# Point defects in crystals that contain chlorine compared by maximum gap near the Fermi level and maximum atomic spin moment

We start from 8 point defects in crystals that contain chlorine. For each of them the table gives the maximum gap near the Fermi level and maximum atomic spin moment, calculated at the HSE06@PBE level with GPAW. The structures used here were not relaxed with the same method: they had been relaxed with PBE+D3(BJ) beforehand.

| crystal | crystal structure | defect | max. gap near the Fermi level (eV) | max. spin moment of an atom (μB) |
|---|---|---|---|---|
| MgCl2 | R-3m | 6.25% Se, +2% biaxial strain in the (0001) plane | 3.725 | 0.338 |
| ZrCl4 | P2/c | Cl vacancy (2-fold site), cell of 29 atoms | 3.655 | 0.316 |
| CdCl2 | R-3m | In-doped, cell of 36 atoms | 2.861 | 0.253 |
| Mg2BrCl3 | P3m1 | Cl vacancy (site 3 of 3), cell of 23 atoms | 2.652 | 0.033 |
| HfCl4 | P2/c | Se-doped, cell of 30 atoms | 2.482 | 0.352 |
| ZrHfCl8 | P2 | Te-doped, cell of 30 atoms | 1.794 | 0.357 |
| HfNCl | R-3m | C-doped, +1.6% biaxial strain in the (0001) plane, cell of 24 atoms | 1.716 | 0.170 |
| NbSbI4Cl4 | Imm2 | I vacancy (1-fold site), cell of 29 atoms | 0.460 | 0.297 |

No crystal in the table exceeds Te-doped ZrHfCl8 in maximum atomic spin moment (0.357 μB), and none falls below the Cl vacancy in Mg2BrCl3 (0.033 μB). We looked for a link between the maximum gap near the Fermi level and the maximum atomic spin moment in this table and found none that is clear.